I calculated ionisation energy, minimum direct gap and electron affinity for 14 films that contain oxygen with PBE, using GPAW 26.7.0. The results are collected in the table below. I took the crystal structures from a previous relaxation with PBEsol.

| crystal | crystal structure | film | ionisation energy (eV) | minimum direct gap (eV) | electron affinity (eV) |
|---|---|---|---|---|---|
| AlInCO(11-20) | P3m1 | 3.4 Å | 4.96 | 1.119 | 4.45 |
| LiLa2TaO6(010) | P2_1/c | 11.5 Å | 5.57 | 3.591 | 2.05 |
| HfO2(100) | P4_2/nmc | 10.7 Å | 5.64 | 3.772 | 1.91 |
| MgZn3O4(11-20) | P3m1 | 4.9 Å | 5.85 | 1.915 | 3.94 |
| SiGeN2O(010) | Cc | 11.3 Å | 6.59 | 2.552 | 4.08 |
| GaHO2(010) | Pnma | 7.4 Å | 6.64 | 2.604 | 4.04 |
| MgSnO3(11-20) | R-3 | 7.9 Å | 6.80 | 1.316 | 5.49 |
| AlHO2(001) | Pa-3 | 7.1 Å | 6.87 | 4.094 | 2.77 |
| TiGe2O6(001) | C2 | 5.8 Å | 7.14 | 2.516 | 4.62 |
| HfTiO4(100) | I-4m2 | 3.9 Å | 7.16 | 4.047 | 3.41 |
| In2Ge2O7(110) | C2/m | 5.2 Å | 7.26 | 1.725 | 5.61 |
| ZrTiO4(010) | Pc | 9.9 Å | 7.56 | 3.555 | 4.08 |
| TiO2(100) | P4_2/mnm | 6.9 Å | 7.79 | 2.199 | 5.59 |
| SiGeO4(100) | P-42_1m | 4.3 Å | 8.45 | 3.196 | 5.26 |

Of all the crystals, In2Ge2O7(110) has the largest electron affinity, at 5.61 eV, and HfO2(100) has the smallest, at 1.91 eV. Crystals with a larger minimum direct gap mostly have a smaller electron affinity. SiGeO4(100) and MgZn3O4(11-20) are an exception. SiGeO4(100) has the larger minimum direct gap (3.196 eV against 1.915 eV). Yet its electron affinity is larger, at 5.26 eV against 3.94 eV.